### Calculated values of surface energy, density of states near the Fermi level and mean nearest-neighbour distance for films with (110) faces

Using GPAW, we computed the surface energy, density of states near the Fermi level and mean nearest-neighbour distance of 13 films with (110) faces at the PBEsol level. The results are listed in the table.

| crystal | crystal structure | film | surface energy (J/m²) | DOS within 0.2 eV of the Fermi level (states/eV per atom) | mean nearest-neighbour distance (Å) |
|---|---|---|---|---|---|
| Mo6C5(110) | C2/m | 4.4 Å | 2.5 | 0.8 | 2.0153 |
| Mn2Al(110) | I4/mmm | 9.7 Å | 2.6 | 0.9 | 2.3415 |
| MnAlFe2(110) | Heusler | 6.0 Å | 2.9 | 1.6 | 2.3947 |
| FeRh(110) | CsCl type | 8.4 Å | 2.2 | 0.9 | 2.5349 |
| MnZn(110) | CsCl type | 10.4 Å | 1.9 | 0.8 | 2.5412 |
| V2W3(110) | C2/m | 12.3 Å | 3.6 | 0.8 | 2.5525 |
| WGe2(110) | I4/mmm | 11.7 Å | 2.0 | 0.6 | 2.5857 |
| ScTaGe4(110) | F222 | 4.4 Å | 1.3 | 0.6 | 2.6684 |
| Li2InAg(110) | F-43m | 6.9 Å | 0.9 | 0.4 | 2.7080 |
| Nb(110) | bcc | 13.9 Å | 2.3 | 1.4 | 2.7751 |
| MgAu(110) | CsCl type | 9.2 Å | 1.0 | 0.3 | 2.7844 |
| ScNbGa2(110) | P4/mmm | 4.1 Å | 1.4 | 0.8 | 2.7897 |
| ZrAu2(110) | I4/mmm | 10.0 Å | 1.3 | 0.5 | 2.8628 |

The mean nearest-neighbour distance and the surface energy are inversely correlated: where the mean nearest-neighbour distance is larger, the surface energy is usually lower. Comparing V2W3(110) and Mo6C5(110) shows a deviation from this behaviour, since V2W3(110) combines a larger mean nearest-neighbour distance (2.5525 Å against 2.0153 Å) with a surface energy that is higher (3.6 J/m² against 2.5 J/m²).

Among the crystals considered, ZrAu2(110) has the largest mean nearest-neighbour distance (2.8628 Å), whereas Mo6C5(110) has the smallest mean nearest-neighbour distance (2.0153 Å). MnZn(110) and V2W3(110) have nearly the same mean nearest-neighbour distance (2.5412 Å and 2.5525 Å) but clearly different values of the surface energy (1.9 J/m² and 3.6 J/m²).